### Computed volume per atom and density of states near the Fermi level of crystals of space group P3m1

We calculated the volume per atom and density of states near the Fermi level of 11 crystals of space group P3m1 with rev-vdW-DF2, using VASP, and collected the results in the table below.

```
crystal	volume per atom (Å³)	DOS within 0.2 eV of the Fermi level (states/eV per atom)
CrTeSe	22.6	0.53
ZrVPtSe6	22.1	0.38
Cd2SnTe2Se	27.7	0.14
HfMoTeS3	21.4	0.27
Re2Te3S	23.1	1.02
HgBiS2	31.3	0.42
MnSnN2	14.7	0.44
Sn2TeSe3	27.4	0.52
CuGe2SnTe5	26.8	0.61
Ti2VSe4S2	20.0	0.37
HfTaSnTe6	29.7	0.60
```

The highest density of states near the Fermi level in the table belongs to Re2Te3S (1.02 states/eV per atom), and the lowest to Cd2SnTe2Se (0.14 states/eV per atom). Comparing the density of states near the Fermi level with the volume per atom across the table shows no clear pattern.